**Crystals of space group Pmn2_1: density and mean nearest-neighbour distance**

Calculations with PET-MAD-S 1.6 in UPET give the density and mean nearest-neighbour distance shown here. The set holds 17 crystals of space group Pmn2_1.

| crystal | density (g/cm³) | mean nearest-neighbour distance (Å) |
|---|---|---|
| Nb2VN3 | 7.6 | 2.151 |
| TiNiSi2 | 5.3 | 2.414 |
| NbWO4 | 8.3 | 1.984 |
| GaPt2Sb | 13.4 | 2.597 |
| Ge3Sn | 5.4 | 2.507 |
| MgCd2S3 | 3.9 | 2.494 |
| Li2CdSnS4 | 3.4 | 2.425 |
| FeAsCl | 5.6 | 2.292 |
| Mg2TeSe | 3.5 | 2.639 |
| ZrTiO4 | 3.0 | 1.886 |
| TaNbO5 | 6.0 | 1.874 |
| NiRuSiSn | 8.2 | 2.405 |
| RbNaLi2O2 | 2.7 | 2.098 |
| ZnCdO2 | 6.4 | 2.017 |
| Cd2TeSe | 5.6 | 2.705 |
| RuCS | 6.8 | 1.861 |
| PdIrSi2 | 10.2 | 2.397 |

Mean nearest-neighbour distance and density do not follow each other in any clear way in this set. Li2CdSnS4 and NiRuSiSn have nearly the same mean nearest-neighbour distance, 2.425 Å and 2.405 Å. Their density differs clearly: 3.4 g/cm³ against 8.2 g/cm³. Not all of these crystals may be possible to make. The calculations do not settle this, and some exist only on paper.